For 9 crystals of space group P-3m1, we calculated the density and formation energy with r2SCAN+D3(BJ), using the unnamed plane-wave code. The results are collected in the table below. The mean atomic mass in the table is not a calculated quantity. It follows directly from the chemical formula.

```
crystal  density (g/cm³)  formation energy (eV/atom)  mean atomic mass (u)
Hf3CN2             13.49                      -1.741                    96
Nb3SnS8             4.33                      -1.018                    54
Ta3NbS8             6.36                      -1.265                    74
Sn2SeS3             4.78                      -0.556                    69
ZrW2O8              5.53                      -2.647                    53
Zr3CN2              7.07                      -1.745                    52
TaNb3S8             5.12                      -1.260                    60
TaNbS4              5.80                      -1.283                    67
Ti3CN2              5.31                      -1.733                    31
```

Crystals with a higher formation energy tend to have a lower density, though not necessarily without exceptions. The trend does not hold for Hf3CN2 and ZrW2O8. Although the formation energy of Hf3CN2 is higher (-1.741 eV/atom versus -2.647 eV/atom), its density (13.49 g/cm³) is higher than that of ZrW2O8 (5.53 g/cm³). Another case runs against the tendency as well. Although the formation energy of Ta3NbS8 (-1.265 eV/atom) is higher than that of Ti3CN2 (-1.733 eV/atom), the density of Ta3NbS8 is higher than that of Ti3CN2, with 6.36 g/cm³ against 5.31 g/cm³.